We use GPAW 26.7.0 to calculate, with r2SCAN, the density of states near the Fermi level, change in volume per atom and distance to the site's neighbours of 10 point defects in crystals that contain carbon. The table collects the results.

```
crystal,crystal structure,defect,DOS within 0.4 eV of the Fermi level (states/eV per atom),change in volume (%),mean distance to neighbours (Å)
Hf2SiC,Imm2,25% Sn,0.59,4.30,2.3697
Ti6C5N,P-3m1,16.7% Hf,0.19,4.07,2.2633
MoSi4C5,P3m1,"As-doped, cell of 40 atoms",0.16,3.29,2.3927
TaNbVC3,P3m1,"Hf-doped, cell of 24 atoms",0.37,3.03,2.2310
Ti2C,Fd-3m,25% B,0.56,2.16,2.1601
Si4GeC3,Amm2,8.33% B,0.07,1.24,2.0078
Nb2SnC,P6_3/mmc,25% O,0.48,0.43,2.1580
GePb3C2,P3m1,25% B,0.22,0.28,2.3552
NbSiC2,Pm,20% Ta,0.29,-0.09,2.1491
ZrC,rock salt,25% Ta,0.19,-4.36,2.3189
```

We find the highest density of states near the Fermi level for Hf2SiC with 25% Sn, at 0.59 states/eV per atom, and the lowest density of states near the Fermi level for Si4GeC3 with 8.33% B, at 0.07 states/eV per atom. Here the density of states near the Fermi level gives no clear guide to the change in volume per atom.